**Crystals of the WC type: calculated elastic constant C33, lattice parameter c and elastic constant C13**

This entry collects elastic constant C33, lattice parameter c and elastic constant C13 for 12 crystals of the WC type. The values come from PET-MAD-S 1.6 calculations carried out in UPET 0.3.1.

```
crystal,C33 (GPa),c (Å),C13 (GPa)
VN,830,2.6396,84.3
HfS,310,3.4354,96.0
TiCu,243,4.3894,108.7
NbN,637,2.8846,112.8
CrN,668,2.5865,122.1
TaP,367,3.3182,126.4
MoP,441,3.1965,128.8
CuIr,306,4.2592,139.8
MoN,512,2.8537,166.1
AuRu,275,4.5833,174.7
WP,487,3.1865,198.6
WN,634,2.8837,251.5
```

In terms of elastic constant C13, WN comes top with 251.5 GPa and VN bottom with 84.3 GPa. The elastic constant C33 and the elastic constant C13 do not appear to be related in any consistent way here. Going down the group for one element, as in CrN 122.1 GPa, MoN 166.1 GPa, WN 251.5 GPa, the elastic constant C13 grows with each step.